# Calculated substitution energy and density of states near the Fermi level of point defects in crystals that contain ruthenium

The substitution energy and density of states near the Fermi level in this table belong to 20 point defects in crystals that contain ruthenium and result from calculations with PBE in VASP.

```
crystal     crystal structure                      defect  substitution energy (eV)  DOS within 0.4 eV of the Fermi level (states/eV per atom)
Al4CuRu                P4/nmm  Pt-doped, cell of 24 atoms                     -1.70                                                      0.420
Sr2HfRuO6                C2/m  La-doped, cell of 40 atoms                     -1.39                                                      0.323
Ir3RuO8                  Cmmm  In-doped, cell of 24 atoms                     -1.10                                                      0.524
Ru                        fcc  Al-doped, cell of 27 atoms                     -0.97                                                      1.076
Al2NiRu                P4/mmm  Ir-doped, cell of 32 atoms                     -0.69                                                      0.340
NiRuSi4                P4/mmm  Ir-doped, cell of 24 atoms                     -0.66                                                      0.313
TaNbRu2                P4/mmm  Hf-doped, cell of 32 atoms                     -0.62                                                      0.849
Ta3Ru5B2               P4/mbm  Hf-doped, cell of 40 atoms                     -0.39                                                      0.229
Hf3Ru2                 P6_3/m  Co-doped, cell of 30 atoms                     -0.34                                                      0.874
TaRu3              Cu3Au type  Fe-doped, cell of 32 atoms                      0.24                                                      1.111
LaRuSi                 P4/nmm  Ge-doped, cell of 24 atoms                      0.32                                                      0.701
RuBiO3                    R3c  Ge-doped, cell of 30 atoms                      0.32                                                      0.652
BaRu2As2               I4/mmm  Ge-doped, cell of 25 atoms                      0.62                                                      0.420
LaRu2Si2               I4/mmm  Au-doped, cell of 25 atoms                      0.70                                                      0.475
LaRu2P2                I4/mmm  Ba-doped, cell of 25 atoms                      0.99                                                      0.511
TaAlRu2                P4/mmm  Zn-doped, cell of 32 atoms                      1.00                                                      0.207
PdRuSi4                  R-3m  In-doped, cell of 24 atoms                      1.01                                                      0.395
ZrRuP                   P-62m  Au-doped, cell of 27 atoms                      1.40                                                      0.529
CoNi2RuSi8               Cmmm  Cu-doped, cell of 24 atoms                      1.40                                                      0.248
Al4RuMo                  Cmmm  Pb-doped, cell of 36 atoms                      1.92                                                      0.793
```

Fe-doped TaRu3 has the highest density of states near the Fermi level in the table, 1.111 states/eV per atom, and Zn-doped TaAlRu2 has the lowest, 0.207 states/eV per atom. The density of states near the Fermi level and the substitution energy show no clear relation in this table. A similar density of states near the Fermi level does not guarantee a similar substitution energy: In-doped Ir3RuO8 and Au-doped ZrRuP have 0.524 states/eV per atom and 0.529 states/eV per atom, but -1.10 eV and 1.40 eV. If you average the density of states near the Fermi level over the 3 crystals that contain nickel, you get 0.300 states/eV per atom. For the remaining crystals you get 0.593 states/eV per atom.

The defect energies assume neutral defects and atoms exchanged with the pure elements.